Computed values of density and mean nearest-neighbour distance for crystals of space group P-4m2

The following table contains density and mean nearest-neighbour distance for 9 crystals of space group P-4m2. The values were calculated with VASP at the PBEsol level.

```
crystal     density (g/cm³)  mean nearest-neighbour distance (Å)
FeCo3Cu3W            11.114                               2.4976
NbV5Pt2              10.896                               2.4668
Mn7Fe3Co2             9.173                               2.4134
Hf2TiVO8              8.003                               1.9760
Ce2FeRuSi2            7.441                               2.5640
V6NiSi                6.566                               2.3607
ZrSnC2                6.004                               2.1855
B2SbAs                5.764                               2.1408
SiGe3O8               2.608                               1.6727
```

Of all entries, the density is highest for FeCo3Cu3W (11.114 g/cm³) and lowest for SiGe3O8 (2.608 g/cm³). Crystals with a higher density tend to have a larger mean nearest-neighbour distance as well. An exception is formed by NbV5Pt2 and Ce2FeRuSi2: the density of NbV5Pt2 (10.896 g/cm³) is higher than that of Ce2FeRuSi2 (7.441 g/cm³), yet its mean nearest-neighbour distance (2.4668 Å) is smaller than that of Ce2FeRuSi2 (2.5640 Å). Hf2TiVO8 and V6NiSi also depart from the tendency. Although a higher density is found for Hf2TiVO8 (8.003 g/cm³ against 6.566 g/cm³), its mean nearest-neighbour distance is smaller, with 1.9760 Å against 2.3607 Å for V6NiSi. For the 3 crystals that contain silicon, the density averages 5.538 g/cm³, whereas the remaining crystals average 8.492 g/cm³.